**Results for films with (10-11) faces, electron affinity and ionisation energy**

The table below lists electron affinity and ionisation energy for 7 films with (10-11) faces, all calculated with PBEsol in VASP. All calculations start from structures already relaxed with PBE.

```
crystal          crystal structure              film  electron affinity (eV)  ionisation energy (eV)
Si(10-11)                      R-3  19.8 Å, H-capped                     4.1                    4.12
Li3Bi(10-11)              P6_3/mmc            11.2 Å                     2.7                    3.28
Al2O3(10-11)                  R-3c             9.9 Å                     3.6                    7.15
Li6TeO6(10-11)                 R-3             5.0 Å                     2.1                    4.73
TiO2(10-11)                 P3_121             3.9 Å                     4.9                    7.47
GeO2(10-11)                 P3_221            10.5 Å                     6.7                    7.62
BaCd2As2(10-11)              P-3m1            10.6 Å                     3.3                    3.78
```

Mostly, the crystals with a higher ionisation energy also show a larger electron affinity. Not every crystal follows the trend. For Li6TeO6(10-11) the ionisation energy is 4.73 eV, higher than the 3.78 eV of BaCd2As2(10-11), and still its electron affinity (2.1 eV) is smaller than that of BaCd2As2(10-11) (3.3 eV).

The 4 crystals that contain oxygen have a mean ionisation energy of 6.74 eV, the others one of 3.73 eV. The highest ionisation energy in the table belongs to GeO2(10-11) at 7.62 eV, and the lowest to Li3Bi(10-11) at 3.28 eV.